None of the values below were measured. The degree of spin polarisation near the Fermi level, maximum atomic spin moment and mean nearest-neighbour distance of these 6 crystals of space group R3m were calculated with PBEsol in VASP 6.6.1. Unlike the other columns, the mean atomic mass needs no calculation, since the formula alone fixes it.

| crystal | mean atomic mass (u) | degree of spin polarisation (%) | max. spin moment of an atom (μB) | mean nearest-neighbour distance (Å) |
|---|---|---|---|---|
| Fe2AsBr | 66.6 | 61.8 | 2.831 | 2.336 |
| FeBiSe3 | 100.3 | 48.0 | 2.392 | 2.453 |
| V2CoNiSi2 | 45.9 | 53.6 | 0.481 | 2.317 |
| MnAsO3 | 35.6 | 100.0 | 3.661 | 1.874 |
| Co2NiCu | 60.0 | 60.1 | 1.600 | 2.427 |
| HfCrNO | 65.1 | 95.7 | 1.133 | 2.077 |

Where the degree of spin polarisation near the Fermi level is higher, the mean nearest-neighbour distance is mostly smaller. Fe2AsBr and V2CoNiSi2 go against this tendency. Fe2AsBr has the higher degree of spin polarisation near the Fermi level (61.8 % against 53.6 %), yet its mean nearest-neighbour distance is larger than that of V2CoNiSi2: 2.336 Å compared with 2.317 Å.